The table below lists the density of states near the Fermi level and work function of 17 sheets that contain selenium, all calculated with optB86b-vdW in VASP 6.6.1. For the crystal structures we relied on a previous relaxation done with PBE+D3(BJ).

| crystal | form | DOS within 0.2 eV of the Fermi level (states/eV per atom) | work function (eV) |
|---|---|---|---|
| GeSnSe4 | 4 layers | 0.13 | 5.83 |
| Ta2PdSe5 | 2 layers | 0.19 | 5.20 |
| HfSnSe4 | single layer | 0.20 | 5.97 |
| W4Te7Se | single layer | 0.20 | 4.49 |
| TiSnSe2S2 | single layer | 0.22 | 6.00 |
| ZrTeSe | single layer | 0.27 | 5.03 |
| TiSe2 | 4 layers | 0.31 | 5.51 |
| Zr3TaSe8 | 2 layers | 0.31 | 5.23 |
| ZrHfTaSe6 | 2 layers | 0.33 | 5.12 |
| TaSnSe4 | 2 layers | 0.40 | 5.47 |
| TaSnSe2S2 | 2 layers | 0.41 | 5.60 |
| ReMoSe2S2 | 2 layers | 0.41 | 4.69 |
| HfNbSe4 | 2 layers | 0.43 | 5.18 |
| TaSe2 | single layer | 0.62 | 4.82 |
| VSbSe4 | single layer | 0.69 | 5.48 |
| NbSe2 | 3 layers | 0.87 | 5.76 |
| NiSe | 4 layers | 1.16 | 5.04 |

In this table we could not see any clear relation between the work function and the density of states near the Fermi level. If we only looked at the work function, ZrTeSe and NiSe would seem alike (5.03 eV and 5.04 eV), but the density of states near the Fermi level separates them clearly (0.27 states/eV per atom against 1.16 states/eV per atom). For the 5 crystals in the table that contain tin, the mean work function comes to 5.77 eV. For all the others it is 5.13 eV. The largest work function we found belongs to TiSnSe2S2, at 6.00 eV. The smallest belongs to W4Te7Se, at 4.49 eV.